### Point defects in crystals that contain boron, calculated maximum atomic spin moment and maximum shift of a host atom

This table holds calculated maximum atomic spin moment and maximum shift of a host atom for 9 point defects in crystals that contain boron. The method is PBEsol, and the program is Quantum ESPRESSO.

```
crystal	crystal structure	defect	max. spin moment of an atom (μB)	max. shift of a host atom (Å)
BN	wurtzite	N vacancy, +1.5% biaxial strain in the (0001) plane, cell of 35 atoms	0.07	0.065
MnB2	P6/mmm	H interstitial, cell of 25 atoms	2.03	0.078
Al2FeB6	C2/m	B vacancy (site 2 of 3), cell of 26 atoms	1.96	0.152
AlBN2	P3m1	N vacancy (next to 1 B), cell of 35 atoms	0.16	0.165
AlGaB4N6	Pm	B vacancy (site 3 of 4), cell of 23 atoms	0.29	0.254
BaAlBO3F2	P-62c	Al vacancy, cell of 47 atoms	0.43	0.256
Mg2VBO6	R3	B vacancy, cell of 39 atoms	0.55	0.566
Al2BN3	–	B vacancy, sheet, cell of 23 atoms	0.62	0.678
BPO4	I-4	P vacancy, cell of 29 atoms	0.16	0.849
```

The largest maximum shift of a host atom belongs to the P vacancy in BPO4 (0.849 Å), the smallest to the N vacancy in BN (0.065 Å). In this table, maximum atomic spin moment and maximum shift of a host atom show no clear relation.